**Computed lattice parameter a, shear modulus and elastic constant C11 of crystals of space group I-42m that contain arsenic**

For 7 crystals of space group I-42m that contain arsenic, the table gives the lattice parameter a, shear modulus and elastic constant C11. These values come from calculations with PET-OMat-S+D3(BJ), carried out in UPET.

```
crystal      a (Å)  shear modulus (GPa)  C11 (GPa)
B4Sb2AsP    4.9299                 99.5      221.5
Ga2CdGeAs4  5.8243                 30.0       89.2
Ga2CdSnAs4  5.8892                 25.1       79.5
Al4Sb2AsP   5.8466                 34.4       96.5
Ga2CdSiAs4  5.7888                 33.7       97.4
Ga4Sb2AsP   5.8510                 35.8       93.2
Ga2CdPbAs4  5.8999                 24.4       73.5
```

Of all the crystals listed, Ga2CdPbAs4 has the largest lattice parameter a (5.8999 Å) and B4Sb2AsP the smallest (4.9299 Å). There is an inverse tendency here: a larger lattice parameter a usually comes with a lower elastic constant C11. Al4Sb2AsP does not fit this tendency: its lattice parameter a is larger than that of Ga2CdGeAs4 (5.8466 Å against 5.8243 Å), yet its elastic constant C11 is higher (96.5 GPa against 89.2 GPa). With one element exchanged for its heavier group partner each time, the lattice parameter a goes up throughout: B4Sb2AsP 4.9299 Å, Al4Sb2AsP 5.8466 Å, Ga4Sb2AsP 5.8510 Å.